Listed here are 9 films that contain tellurium with their electron affinity, band gap, ionisation energy and surface energy. The values were calculated with PBE, using VASP 6.6.1.

| crystal | crystal structure | film | electron affinity (eV) | band gap (eV) | ionisation energy (eV) | surface energy (J/m²) |
|---|---|---|---|---|---|---|
| Hg2TeSe(11-20) | R3m | 4.6 Å | 4.07 | 1.17 | 5.2 | 0.07 |
| SnTe(110) | rock salt | 9.1 Å | 3.95 | 0.58 | 4.5 | 0.19 |
| Cd2HgTe2Se(010) | Imm2 | 4.6 Å | 3.83 | 1.49 | 5.3 | 0.13 |
| GeTe(100) | Pnma | 18.0 Å | 3.67 | 0.63 | 4.3 | 0.09 |
| Bi2TeO2(101) | I4/mmm | 11.5 Å | 3.38 | 0.58 | 4.0 | 0.38 |
| MgZnTe2(11-20) | P3m1 | 6.7 Å | 3.31 | 2.28 | 5.6 | 0.25 |
| Pb3TeSe2(100) | Immm | 6.4 Å | 3.27 | 1.23 | 4.5 | 0.10 |
| Zn2TeS(11-20) | R3m | 4.1 Å | 3.16 | 2.60 | 5.8 | 0.14 |
| BeTe(11-20) | wurtzite | 4.0 Å | 3.03 | 2.89 | 5.9 | 0.29 |

- The electron affinity and the band gap broadly move in opposite directions: where the former is larger, the latter is usually smaller.
- One exception is Hg2TeSe(11-20): its electron affinity of 4.07 eV is larger than the 3.38 eV of Bi2TeO2(101), but its band gap, 1.17 eV, is larger than that of Bi2TeO2(101), 0.58 eV.
- The electron affinity is largest for Hg2TeSe(11-20) and smallest for BeTe(11-20), the two values being 4.07 eV and 3.03 eV.
- Although the electron affinity of MgZnTe2(11-20) (3.31 eV) is close to that of Pb3TeSe2(100) (3.27 eV), the band gap is 2.28 eV for the one and 1.23 eV for the other.